This section reports calculated values of the lattice parameter a and elastic constant C33 for 12 crystals of space group P-62m that contain palladium. All calculations were carried out in MACE at the MACE-MPA-0 level.

\begin{tabular}{lrr}
\hline
crystal & a (Å) & C33 (GPa) \\
\hline
TiPdSi & 6.44 & 207.03 \\
Al2Pd & 7.18 & 120.04 \\
TaPdSi & 6.39 & 304.84 \\
Zr3Al3Cu2Pd & 6.66 & 164.08 \\
LaInPd & 7.78 & 79.96 \\
MnPdSi & 6.53 & 142.28 \\
InPd5 & 4.92 & 242.05 \\
NbPdSi & 6.44 & 254.95 \\
NiPdGe & 6.90 & 132.61 \\
ZrPdSi & 6.65 & 237.44 \\
ScPdSi & 6.69 & 176.24 \\
Pd6Si2Ge & 6.56 & 167.66 \\
\hline
\end{tabular}

- The largest lattice parameter a in the table belongs to LaInPd (7.78 Å), whereas the smallest lattice parameter a is found for InPd5 (4.92 Å).
- The elastic constant C33 and the lattice parameter a show a broad tendency to run in opposite directions. Crystals with a higher elastic constant C33 mostly have a smaller lattice parameter a.
- A counterexample is provided by ScPdSi and MnPdSi. The former has the higher elastic constant C33, 176.24 GPa as opposed to 142.28 GPa, but the larger lattice parameter a, 6.69 Å as opposed to 6.53 Å.
- With an elastic constant C33 of 242.05 GPa, InPd5 is nearly matched by ZrPdSi (237.44 GPa) in this respect, yet the lattice parameter a differs markedly, being 4.92 Å for InPd5 and 6.65 Å for ZrPdSi.